**Calculated surface energy, electron affinity and minimum direct gap of films with (001) faces**

Calculated values of surface energy, electron affinity and minimum direct gap are tabulated for 11 films with (001) faces. The method is PBEsol and the program Quantum ESPRESSO 7.5.

| crystal | crystal structure | film | surface energy (J/m²) | electron affinity (eV) | minimum direct gap (eV) |
|---|---|---|---|---|---|
| HfO2(001) | P4_2/mnm | 9.6 Å | 1.845 | 2.04 | 4.04 |
| SnF2(001) | P2_12_12_1 | 16.3 Å | 0.183 | 2.31 | 3.84 |
| CaBr2(001) | Pnnm | 8.6 Å | 0.326 | 2.33 | 4.52 |
| AlHO2(001) | Pa-3 | 4.8 Å | 0.597 | 2.49 | 4.34 |
| NbGaO4(001) | C2/m | 6.3 Å | 0.675 | 3.15 | 3.91 |
| CsReO4(001) | I4_1/amd | 11.0 Å | 0.122 | 3.22 | 4.26 |
| MgHfTiO5(001) | C2/m | 10.1 Å | 1.817 | 3.80 | 2.10 |
| TiCu4S4(001) | I-42m | 5.2 Å | 0.471 | 4.28 | 1.12 |
| MgC2(001) | I4/mmm | 14.1 Å | 1.080 | 4.81 | 2.15 |
| AgF(001) | rock salt | 4.9 Å | 0.289 | 5.68 | 1.24 |
| Na2CdSnS4(001) | I-42m | 6.6 Å | 0.668 | 5.79 | 0.67 |

Na2CdSnS4(001) has the largest electron affinity in the table (5.79 eV) and HfO2(001) the smallest (2.04 eV). The electron affinity tends to fall as the minimum direct gap rises. The tendency does not hold for CsReO4(001) and SnF2(001). Although CsReO4(001) has the larger minimum direct gap of the two (4.26 eV, 3.84 eV), its electron affinity of 3.22 eV is larger than the 2.31 eV of SnF2(001). Crystals that contain oxygen (5 of them) have an average electron affinity of 2.94 eV, and the others one of 4.20 eV.